The density and volume per atom of crystals of four elements

For this part of the work we calculated the density and volume per atom of 11 crystals of four elements, using PBEsol as implemented in VASP, and the results are collected in the table below. The column for mean atomic mass is derived from the formulas alone and required no calculation. These results leave open whether every one of the crystals can be produced, since some of them exist only as calculated structures.

\begin{tabular}{lrrrr}
\hline
crystal & structure & density (g/cm³) & volume per atom (Å³) & mean atomic mass (u) \\
\hline
YSc2InO6 & Cm & 5.0 & 12.988 & 38.96 \\
CsKPtF6 & F-43m & 4.8 & 18.323 & 53.45 \\
Ta2PbBi2O9 & I4/mmm & 10.0 & 13.439 & 80.79 \\
La2HfTiO7 & Imma & 7.0 & 13.263 & 56.02 \\
Al2CoNiO6 & R3 & 5.1 & 8.635 & 26.76 \\
Zr2TiMoSi8 & Amm2 & 5.1 & 15.067 & 45.91 \\
La4Se3SO4 & Cm & 6.2 & 19.907 & 74.05 \\
Ca2TiPbO6 & I4/m & 5.7 & 12.461 & 43.12 \\
TaNbAl2O8 & Pnc2 & 6.3 & 10.029 & 37.98 \\
LaCeFe2Ge2 & P4mm & 7.8 & 19.091 & 89.33 \\
La2MnNiS6 & Fm-3m & 5.3 & 18.417 & 58.38 \\
\hline
\end{tabular}

There is a general tendency for the mean atomic mass to be higher where the volume per atom is larger, even if not every crystal follows it. This tendency does not hold everywhere. CsKPtF6 has a larger volume per atom than Ta2PbBi2O9 (18.323 Å³ against 13.439 Å³), yet its mean atomic mass of 53.45 u is lower than the 80.79 u of Ta2PbBi2O9. For the rest of the table the mean volume per atom is 17.724 Å³, whereas for the 7 crystals that contain oxygen it is 12.960 Å³. The volume per atom ranges from 8.635 Å³ for Al2CoNiO6 up to 19.907 Å³ for La4Se3SO4.